### Notes on films that contain beryllium: mean nearest-neighbour distance, minimum direct gap and surface energy

The table lists 9 films that contain beryllium with their mean nearest-neighbour distance, minimum direct gap and surface energy. All values were calculated with PBEsol in Quantum ESPRESSO.

| crystal | crystal structure | film | mean nearest-neighbour distance (Å) | minimum direct gap (eV) | surface energy (J/m²) |
|---|---|---|---|---|---|
| BeO(10-10) | wurtzite | 9.3 Å | 1.586 | 5.8 | 1.52 |
| ZnBeO2(110) | I-42d | 4.5 Å | 1.641 | 2.9 | 1.27 |
| BeTe(110) | zinc blende | 9.9 Å | 2.391 | 2.1 | 0.53 |
| BeCdSeS(11-20) | R3m | 5.8 Å | 2.180 | 2.2 | 0.43 |
| Zn2BeS3(11-20) | P3m1 | 3.7 Å | 2.124 | 3.4 | 0.41 |
| Zn3BeSeS3(11-20) | R3m | 9.4 Å | 2.215 | 2.5 | 0.41 |
| ZnBe3Se2S2(11-20) | R3m | 3.6 Å | 2.085 | 3.8 | 0.36 |
| ZnBeHgTe3(010) | Cm | 6.4 Å | 2.499 | 1.5 | 0.31 |
| Be2Cd3TeS4(100) | I-4m2 | 3.9 Å | 2.221 | 1.3 | 0.30 |

On the whole, the minimum direct gap is smaller where the mean nearest-neighbour distance is larger. This is a tendency, not a law. Compare BeTe(110) and Be2Cd3TeS4(100). The mean nearest-neighbour distance of BeTe(110) is larger, at 2.391 Å against 2.221 Å. Yet its minimum direct gap is larger: 2.1 eV against 1.3 eV. The minimum direct gap reaches its maximum for BeO(10-10) and its minimum for Be2Cd3TeS4(100). The two values are 5.8 eV and 1.3 eV. We may divide the table into two groups. The 3 crystals that contain tellurium have a mean minimum direct gap of 1.6 eV. The others have one of 3.4 eV.